# Computed effective hole mass, band gap and effective electron mass of crystals of four elements

For 11 crystals of four elements, the effective hole mass, band gap and effective electron mass were computed with GPAW 26.7.0 using PBE. The values are collected in the table below.

<table>
<tr><th>crystal</th><th>hole mass (mₑ)</th><th>band gap (eV)</th><th>electron mass (mₑ)</th></tr>
<tr><td>CaBHO3 (P2_1/c)</td><td>3.24</td><td>4.98</td><td>0.52</td></tr>
<tr><td>Lu2Y3AlO9 (P31m)</td><td>1.11</td><td>4.30</td><td>0.44</td></tr>
<tr><td>Ba3Ta2CdO9 (P-3m1)</td><td>1.38</td><td>3.51</td><td>0.97</td></tr>
<tr><td>Zr2HfTiO8 (I-4)</td><td>1.69</td><td>3.37</td><td>2.75</td></tr>
<tr><td>LiGaSeS (I2_12_12_1)</td><td>0.52</td><td>2.41</td><td>0.29</td></tr>
<tr><td>Cs2GePbI6 (P4/m)</td><td>0.16</td><td>1.01</td><td>0.18</td></tr>
<tr><td>SrScCuS3 (Cmcm)</td><td>0.58</td><td>0.95</td><td>0.79</td></tr>
<tr><td>MgZn4CdO6 (Cm)</td><td>0.51</td><td>0.81</td><td>0.16</td></tr>
<tr><td>GaTlTeSe (Amm2)</td><td>0.60</td><td>0.49</td><td>0.39</td></tr>
<tr><td>Al2Ga4Sb3P3 (P-4m2)</td><td>0.10</td><td>0.30</td><td>0.05</td></tr>
<tr><td>Cd6Te3Se2S (Cm)</td><td>0.14</td><td>0.30</td><td>0.05</td></tr>
</table>

- Taken together, the 5 crystals that contain oxygen reach a mean effective electron mass of 0.97 mₑ. For the remaining crystals the mean is 0.29 mₑ.
- Broadly speaking, effective hole mass and effective electron mass move together: the crystals whose effective hole mass is larger mostly show a larger effective electron mass.
- Counter to this trend, the effective hole mass of CaBHO3 (3.24 mₑ) is larger than that of Ba3Ta2CdO9 (1.38 mₑ), and yet the effective electron mass of CaBHO3 (0.52 mₑ) is smaller than that of Ba3Ta2CdO9 (0.97 mₑ).